The table lists the formation energy and volume per atom of 7 crystals that contain nitrogen, calculated with PBEsol in VASP. The mean atomic mass column is obtained from the formula, not from the calculations.

| crystal | formation energy (eV/atom) | mean atomic mass (u) | volume per atom (Å³) |
|---|---|---|---|
| ScTiN2 (P-3m1) | −2.0186 | 30.21 | 10.160 |
| ScN (WC type) | −1.5679 | 29.48 | 11.492 |
| Nb2NO (R-3m) | −1.4195 | 53.95 | 10.931 |
| Ti2Mo2CN3 (P3m1) | −0.8982 | 42.71 | 9.818 |
| W5MoN6 (P3m1) | −0.2465 | 91.60 | 11.580 |
| GaSbAsN (P3m1) | 0.2378 | 70.10 | 19.368 |
| Ga2Ni2N (P4/mmm) | 0.2626 | 54.17 | 12.193 |

Of all the entries, Ga2Ni2N has the highest formation energy, at 0.2626 eV/atom. The lowest is that of ScTiN2, at −2.0186 eV/atom. On the whole, the mean atomic mass is higher where the formation energy is higher. Ga2Ni2N and W5MoN6 go against this: Ga2Ni2N has the higher formation energy (0.2626 eV/atom against −0.2465 eV/atom), yet its mean atomic mass is lower (54.17 u against 91.60 u).